Substitution energy and maximum atomic spin moment of point defects in crystals that contain strontium

The substitution energy and maximum atomic spin moment given below for 6 point defects in crystals that contain strontium come from calculations with LDA in VASP.

```
crystal      crystal structure                      defect  substitution energy (eV)  max. spin moment of an atom (μB)
Ba2SrSn3O9               P-3m1   N-doped, cell of 30 atoms                       5.2                               0.5
SrO                  rock salt   P-doped, cell of 32 atoms                       7.2                               0.3
Sr2CuO4                 I4/mmm  Ni-doped, cell of 35 atoms                      −1.0                               0.2
Sr3CdIrO6                 R-3c  Ga-doped, cell of 44 atoms                      −2.6                               0.7
SrCaO2                    R-3m   N-doped, cell of 28 atoms                       5.9                               0.5
Sr2Cu3Cl2O4             I4/mmm  Br-doped, cell of 33 atoms                       0.4                               0.2
```

Across this set, knowing the substitution energy of a crystal says little about its maximum atomic spin moment.

The defect energies refer to neutral defects, with atoms exchanged with the pure elements.